## Calculated lattice parameter a, lattice parameter b and shear modulus for crystals of space group P1 that contain oxygen

The following 9 crystals of space group P1 that contain oxygen were calculated with rigid-ion Morse in LAMMPS, and the table reports their lattice parameter a, lattice parameter b and shear modulus.

```
crystal          a (Å)   b (Å)  shear modulus (GPa)
MgZn3Si2Ge2O12  5.3821  6.8652                37.65
Li2Sc2SiGe3O12  5.5837  6.7543                56.69
Mg4SiGe2SnO12   6.0929  6.4584                53.86
Li2Al2SiGe3O12  5.5656  6.4580                51.35
Li2Al2Si3GeO12  5.3839  6.2832                63.25
Li4Si3GeO10     4.8818  5.8668                39.55
Ba4SiGe3O12     4.6628  5.8358                17.88
Ba4Si3GeO12     4.6311  5.7548                19.95
TiSiSnO6        5.1019  5.3910                33.99
```

In general, the lattice parameter a rises with the shear modulus, though not in every case. The trend does not hold for Li2Al2Si3GeO12 and Mg4SiGe2SnO12. Although the shear modulus of Li2Al2Si3GeO12 is higher (63.25 GPa compared with 53.86 GPa), its lattice parameter a of 5.3839 Å is smaller than the 6.0929 Å of Mg4SiGe2SnO12. Calculations of this type leave open whether all of these crystals can be made, and a number of them exist only on paper.